Computed maximum atomic spin moment and maximum gap near the Fermi level of point defects in crystals that contain lanthanum

The table below lists the maximum atomic spin moment and maximum gap near the Fermi level of 6 point defects in crystals that contain lanthanum, calculated with WC in SIESTA. The relaxation of the structures was done separately, with PBEsol, before these calculations.

| crystal | crystal structure | defect | max. spin moment of an atom (μB) | max. gap near the Fermi level (eV) |
|---|---|---|---|---|
| SrLaGaO4 | Imm2 | Sr vacancy, −1.5% biaxial strain in the (100) plane, cell of 34 atoms | 0.5 | 3.517 |
| LaTaO4 | P2_1/c | Ta vacancy, cell of 23 atoms | 0.4 | 2.387 |
| La2O3 | P-3m1 | V-doped, cell of 45 atoms | 1.7 | 2.692 |
| Ba2LaTaO6 | R-3 | Hf-doped, cell of 40 atoms | 0.1 | 3.587 |
| LaYNb2O8 | C2 | La-on-Nb antisite (site 1 of 2), cell of 24 atoms | 0.4 | 3.439 |
| LaFeBi2O6 | R3 | Fe-on-Bi antisite (site 1 of 2), cell of 30 atoms | 4.0 | 0.578 |

Crystals with a larger maximum gap near the Fermi level mostly have a smaller maximum atomic spin moment. Compare the Sr vacancy in SrLaGaO4 and the Ta vacancy in LaTaO4: the maximum gap near the Fermi level is larger for the Sr vacancy in SrLaGaO4 (3.517 eV, against 2.387 eV), but the maximum atomic spin moment is larger (0.5 μB, against 0.4 μB).